The defect formation energy, outward shift of the neighbours and gap between filled and empty levels reported here for 9 selenium vacancies are calculated values. They were obtained with GPAW, using PBEsol.

<table>
<tr><th>crystal</th><th>crystal structure</th><th>defect</th><th>defect formation energy (eV)</th><th>mean outward shift of neighbours (Å)</th><th>gap between filled and empty levels (eV)</th></tr>
<tr><td>Ga6Te2Se3S</td><td>–</td><td>Se vacancy (site 2 of 2), sheet, cell of 35 atoms</td><td>2.890</td><td>−0.262</td><td>0.75</td></tr>
<tr><td>Cd2SeS</td><td>P3m1</td><td>Se vacancy, cell of 35 atoms</td><td>2.403</td><td>−0.288</td><td>1.27</td></tr>
<tr><td>SnPb3TeSe2S</td><td>Pmmm</td><td>Se vacancy, cell of 31 atoms</td><td>2.136</td><td>−0.074</td><td>0.00</td></tr>
<tr><td>ZrHfSe4</td><td>I-4m2</td><td>Se vacancy (next to 1 Hf and 2 Zr), cell of 29 atoms</td><td>2.292</td><td>0.347</td><td>0.00</td></tr>
<tr><td>Bi2Sb2Te3Se3</td><td>–</td><td>Se vacancy (site 2 of 3), sheet, cell of 19 atoms</td><td>1.412</td><td>−0.049</td><td>0.40</td></tr>
<tr><td>Ga2Se3</td><td>Cc</td><td>Se vacancy (site 3 of 3), cell of 29 atoms</td><td>2.576</td><td>−0.113</td><td>1.30</td></tr>
<tr><td>PtSeS</td><td>–</td><td>Se vacancy, sheet, cell of 35 atoms</td><td>1.821</td><td>−0.045</td><td>0.87</td></tr>
<tr><td>Sn3Se2S4</td><td>–</td><td>Se vacancy, sheet, cell of 26 atoms</td><td>1.421</td><td>0.077</td><td>0.66</td></tr>
<tr><td>Al2TeSe</td><td>–</td><td>Se vacancy, sheet, cell of 35 atoms</td><td>3.582</td><td>−0.288</td><td>0.91</td></tr>
</table>

Where the defect formation energy is higher, the outward shift of the neighbours is mostly smaller. Counter to this tendency, the outward shift of the neighbours of the Se vacancy in ZrHfSe4 (0.347 Å) is larger than that of the Se vacancy in Bi2Sb2Te3Se3 (−0.049 Å), even though the defect formation energy of the Se vacancy in ZrHfSe4 is higher (2.292 eV vs 1.412 eV). The defect formation energy ranges from 1.412 eV for the Se vacancy in Bi2Sb2Te3Se3 to 3.582 eV for the Se vacancy in Al2TeSe.

The defects are neutral, and their energies refer to atoms exchanged with the pure elements.